Here we report the elastic constant C13 and elastic constant C33 for 9 crystals of three elements, all calculated with LAK using VASP.

```
crystal   structure  C13 (GPa)  C33 (GPa)
HfSiC2        P-4m2        120        299
YGaN2         P-4m2        119        198
ScInO3         P3m1         96        178
KNbO3           R3m         55        210
Al3As2P       I-4m2         54        126
AlInAs2       P-4m2         44         97
BeSeO4          I-4         33         83
Al3Sb2As       P3m1         27        122
BeTeO4          I-4         21         49
```

The data show a tendency for the elastic constant C13 to follow the elastic constant C33, so crystals with a higher elastic constant C33 mostly show a higher elastic constant C13. Compare KNbO3 with YGaN2: KNbO3 has a higher elastic constant C33 (210 GPa against 198 GPa), and still its elastic constant C13 is lower (55 GPa against 119 GPa). At 299 GPa, the elastic constant C33 of HfSiC2 is the highest in the table. BeTeO4 sits at the other end with 49 GPa.